## The minimum direct gaps of crystals that contain yttrium from calculations

Below, the table shows the minimum direct gaps of 10 crystals that contain yttrium, as we calculate them with DD-r2SCANH in VASP 6.6.1. For the geometry, we rely on a prior relaxation with r2SCAN. The column for mean atomic mass needs no calculation, since the formula alone determines it.

| crystal | structure | mean atomic mass (u) | minimum direct gap (eV) |
|---|---|---|---|
| Na3Y2ScO6 | C2/m | 32.31 | 7.71 |
| YBiO3 | P-3m1 | 69.18 | 3.82 |
| Y2Si2O7 | C2/m | 31.45 | 8.31 |
| Y2ScAu3O6 | C2/m | 75.81 | 3.97 |
| Y2ScCu3O6 | C2/m | 42.45 | 4.43 |
| YVO4 | I4_1/a | 33.97 | 5.14 |
| YSc2InN4 | Cmmm | 43.71 | 1.78 |
| YScV2O8 | I-4 | 30.31 | 4.70 |
| Y2ScAg3O6 | C2/m | 53.53 | 4.39 |
| Y2O3 | P-3m1 | 45.16 | 7.13 |

Of all the crystals here, Y2Si2O7 shows the largest minimum direct gap, at 8.31 eV, while YSc2InN4 shows the smallest minimum direct gap, at 1.78 eV. The minimum direct gap and the mean atomic mass mostly move in opposite directions: a larger minimum direct gap usually comes with a lower mean atomic mass. The trend breaks for Na3Y2ScO6 and YScV2O8. Although the minimum direct gap of Na3Y2ScO6 is larger (7.71 eV, compared with 4.70 eV for YScV2O8), the mean atomic mass of Na3Y2ScO6 is higher (32.31 u, compared with 30.31 u). Here only one element changes, each time to the one below it in the same group, and the minimum direct gap drops every time (Y2ScCu3O6 4.43 eV, Y2ScAg3O6 4.39 eV, Y2ScAu3O6 3.97 eV).